Surface energy, band gap, ionisation energy and electron affinity computed for films that contain mercury

The table below lists the surface energy, band gap, ionisation energy and electron affinity of 10 films that contain mercury, all calculated with PBE in Quantum ESPRESSO.

```
crystal          crystal structure    film  surface energy (J/m²)  band gap (eV)  ionisation energy (eV)  electron affinity (eV)
HgCdSe2(11-20)                P3m1   6.6 Å                  0.189          1.317                   5.715                   4.399
Cs2HgO2(110)                I4/mmm   6.4 Å                  0.094          2.096                   3.467                   1.371
ZnHg4S5(11-20)                 R3m   8.3 Å                  0.144          0.915                   5.712                   4.797
Cd3HgSe2S2(010)                 Cm  10.8 Å                  0.221          1.139                   5.674                   4.535
ZnHg4Te5(100)                I-4m2   4.6 Å                  0.091          1.292                   5.074                   3.782
HgWTeO6(100)               P-42_1m   8.0 Å                  0.365          2.207                   7.437                   5.231
CdHgTeSe(11-20)                R3m   6.8 Å                  0.184          1.050                   5.276                   4.226
ZnHgBiBr(11-20)               P3m1   4.7 Å                  0.043          1.306                   5.079                   3.773
Cd4HgS5(11-20)                 R3m   6.3 Å                  0.341          1.487                   5.816                   4.329
ZnCdHgS3(010)                   Cm   6.1 Å                  0.313          1.525                   5.842                   4.317
```

The electron affinity is largest for HgWTeO6(100) (5.231 eV) and smallest for Cs2HgO2(110) (1.371 eV). The electron affinity and the ionisation energy mostly move together in this table, with a larger electron affinity usually meaning a higher ionisation energy. Compare ZnHg4S5(11-20) with ZnCdHgS3(010): the electron affinity is 4.797 eV for ZnHg4S5(11-20) and 4.317 eV for ZnCdHgS3(010), so ZnHg4S5(11-20) has the larger electron affinity. Even so, its ionisation energy of 5.712 eV is lower than the 5.842 eV of ZnCdHgS3(010).